The volume per atom and effective electron mass of 13 crystals that contain tin are shown below. They were computed with VASP 6.6.1 at the PBEsol level.

| crystal | structure | volume per atom (Å³) | electron mass (mₑ) |
|---|---|---|---|
| Cs2Sn2Pb2O7 | P-3 | 22.67 | 1.0 |
| Si3SnC4 | Cm | 11.63 | 0.4 |
| SiSnPb2O6 | R-3 | 11.67 | 0.3 |
| SnC5N8 | I-4 | 8.73 | 1.2 |
| Ti2GeSnO8 | R3m | 24.48 | 1.8 |
| Cs2SnBr3Cl3 | R3m | 33.15 | 0.4 |
| Si3SnO8 | Imm2 | 8.94 | 0.4 |
| HfSnPb2O6 | P4/m | 13.57 | 0.3 |
| Zr2HfSnO8 | Amm2 | 11.16 | 0.5 |
| Hf3SnO8 | P4/mmm | 10.66 | 0.4 |
| HfSn3O8 | Immm | 12.28 | 0.3 |
| Na2CdSnS4 | I-42m | 21.75 | 0.2 |
| ZrSi2SnO8 | Immm | 10.13 | 0.4 |

These crystals show no clear trend in the effective electron mass with the volume per atom. The smallest volume per atom is found for SnC5N8, with 8.73 Å³. The largest is found for Cs2SnBr3Cl3, with 33.15 Å³.

Some of these crystals exist only on paper. Calculations of this kind do not show which of them can be made.